# Effective electron mass and formation energy for crystals of space group Cmcm, as calculated

Here we collect 8 crystals of space group Cmcm together with their effective electron mass and formation energy. Every value was calculated with PBEsol, using GPAW 26.7.0.

| crystal | electron mass (mₑ) | formation energy (eV/atom) |
|---|---|---|
| K2TeOF4 | 1.5 | -2.32 |
| SrTe2O6 | 1.1 | -1.60 |
| CsCuS2 | 0.9 | -0.60 |
| K2PbO3 | 0.4 | -1.27 |
| CsAg2Cl3 | 0.4 | -0.98 |
| Rb2PbO3 | 0.4 | -1.26 |
| CsAg2BrCl2 | 0.4 | -0.96 |
| K2AuAs | 0.3 | -0.49 |

The effective electron mass ranges from 0.3 mₑ for K2AuAs up to 1.5 mₑ for K2TeOF4. In most of the table, the formation energy falls as the effective electron mass rises, so that a larger effective electron mass tends to come with a lower formation energy. CsCuS2 and K2PbO3 go against this. Although CsCuS2 has the larger effective electron mass of the two (0.9 mₑ and 0.4 mₑ), its formation energy of -0.60 eV/atom is higher than the -1.27 eV/atom of K2PbO3.